For 13 crystals that contain oxygen, the table gives the density and volume per atom as calculated with PBE. The calculations were run in the unnamed code. The mean atomic mass column does not come from the calculations but from the chemical formula.

| crystal | structure | density (g/cm³) | mean atomic mass (u) | volume per atom (Å³) |
|---|---|---|---|---|
| GdTaO2 | P4/mmm | 6.1 | 92.5 | 25.39 |
| AgO | zinc blende | 6.4 | 61.9 | 16.05 |
| TaBiO | P4/mmm | 11.9 | 135.3 | 18.88 |
| Zn6O | P3m1 | 6.6 | 58.3 | 14.70 |
| ZnO | P4_2/mnm | 5.2 | 40.7 | 12.89 |
| Ta3Au2AsO13 | P1 | 7.7 | 64.2 | 13.86 |
| SrO3 | I4/mcm | 2.6 | 33.9 | 21.93 |
| TiO2 | Pbcn | 4.2 | 26.6 | 10.46 |
| NaTaO | P-3m1 | 8.1 | 73.3 | 15.05 |
| Hf2O3 | P1 | 9.9 | 81.0 | 13.54 |
| Ca2O | P-4m2 | 1.9 | 32.1 | 27.46 |
| GaIn15O24 | R-3 | 6.7 | 54.4 | 13.39 |
| ZnHgO2 | P4/mmm | 9.3 | 74.5 | 13.28 |

Knowing the volume per atom of one of these crystals doesn't tell you much about its density. In g/cm³, the density is 1.6605 times the mean atomic mass in u, divided by the volume per atom in Å³.

The densities here are probably a little too low, since PBE usually gives volumes slightly larger than measured.